Table of volume per atom and density for crystals of two elements

Listed below are 15 crystals of two elements with their volume per atom and density, as obtained from r2SCAN calculations in VASP.

```
crystal             volume per atom (Å³)  density (g/cm³)
Si7Pb3 (I-4m2)                      25.6             5.31
LaPt (Cmcm)                         25.3            10.97
TiSi (zinc blende)                  24.3             2.59
RuTe2 (Pa-3)                        22.3             8.86
CaPt (P2_13)                        21.8             8.95
ZrHg3 (Cu3Au type)                  21.6            13.34
Sc2Se3 (Pnma)                       21.3             5.09
BaO2 (Pa-3)                         19.0             4.92
Bi2O3 (P-4b2)                       18.5             8.35
Nb15In (Pm-3m)                      18.2             8.60
Al3Pd2 (P-3m1)                      15.9             6.14
AuO (P2_1/c)                        14.8            11.96
Cu3Sn (P6_3/mmc)                    14.1             9.12
ZrC (rock salt)                     13.1             6.55
ReB3 (R-3m)                          9.1             9.97
```

ReB3 has the smallest volume per atom in the table, at 9.1 Å³. The largest volume per atom, 25.6 Å³, is found for Si7Pb3. No clear relation between density and volume per atom is seen in this table. Relation used: density = 1.6605 × (mean atomic mass in u) / (volume per atom in Å³), in g/cm³. CaPt and Cu3Sn have nearly the same density (8.95 g/cm³ and 9.12 g/cm³), but their volume per atom differs clearly: 21.8 Å³ and 14.1 Å³.